# Calculated values for films that contain chlorine: band gap and ionisation energy

The table that follows gives calculated values of band gap and ionisation energy for 9 films that contain chlorine. All calculations were run in CP2K with LDA.

| crystal | crystal structure | film | band gap (eV) | ionisation energy (eV) |
|---|---|---|---|---|
| Ca3Cl2F4(111) | – | 9 Å, Cl at the surface | 5.541 | 9.055 |
| CaCl2(311) | fluorite | 10.0 Å | 4.857 | 8.186 |
| NaAsClF5(001) | – | 8 Å, Cl at the surface | 3.471 | 8.060 |
| KClO4(001) | – | 7 Å, O at the surface | 5.425 | 7.505 |
| CdCl2(001) | Pnnm | 9.7 Å | 2.319 | 7.378 |
| KClO3(010) | – | 8 Å, O at the surface | 4.825 | 6.698 |
| KSClO3(001) | – | 7 Å, S at the surface | 2.180 | 5.889 |
| CsICl2(11-20) | R-3m | 15.0 Å | 1.853 | 5.872 |
| CuCl(11-20) | wurtzite | 3.7 Å | 1.778 | 5.141 |

The table shows a general tendency for the ionisation energy to rise with the band gap, even if individual crystals depart from it. Counter to this trend, the band gap of KClO4(001) (5.425 eV) is larger than that of CaCl2(311) (4.857 eV), and yet the ionisation energy of KClO4(001) (7.505 eV) is lower than that of CaCl2(311) (8.186 eV). The highest ionisation energy in the table, 9.055 eV, belongs to Ca3Cl2F4(111), whereas CuCl(11-20) has the lowest, 5.141 eV.